**Volume per atom and density of crystals of space group Pm-3m that contain tantalum**

The following table contains calculated values: the volume per atom and density of 11 crystals of space group Pm-3m that contain tantalum, obtained with PBE in VASP.

```
crystal  volume per atom (Å³)  density (g/cm³)
Ta2H3                    9.12             13.3
Ta4H3                   11.36             15.2
Ta3N3O                  11.41             12.5
Ta3SiO4                 11.53             11.4
NaTa3O3                 11.91             12.2
TaF4                    12.56              6.8
Ta3S4Br                 17.15              9.1
TaBe3Al                 17.58              4.4
Ta2S3                   21.15              7.2
Sc4Ta                   23.20              5.2
ScTa3Os                 23.29             11.1
```

The density is highest for Ta4H3, at 15.2 g/cm³, and lowest for TaBe3Al, at 4.4 g/cm³. The volume per atom and the density tend to move in opposite directions: where the volume per atom is larger, the density is usually lower.

Not every pair follows this pattern. For ScTa3Os the volume per atom is 23.29 Å³ and for TaF4 it is 12.56 Å³, so ScTa3Os has the larger volume per atom, yet the density of ScTa3Os, 11.1 g/cm³, is higher than the 6.8 g/cm³ of TaF4. Its atoms being heavier on average (155.6 u against 51.4 u), ScTa3Os is the denser of the two, even though its volume per atom is larger than that of TaF4. Sc4Ta (volume per atom 23.20 Å³, density 5.2 g/cm³) and ScTa3Os (volume per atom 23.29 Å³, density 11.1 g/cm³) agree closely in the first property and differ clearly in the second.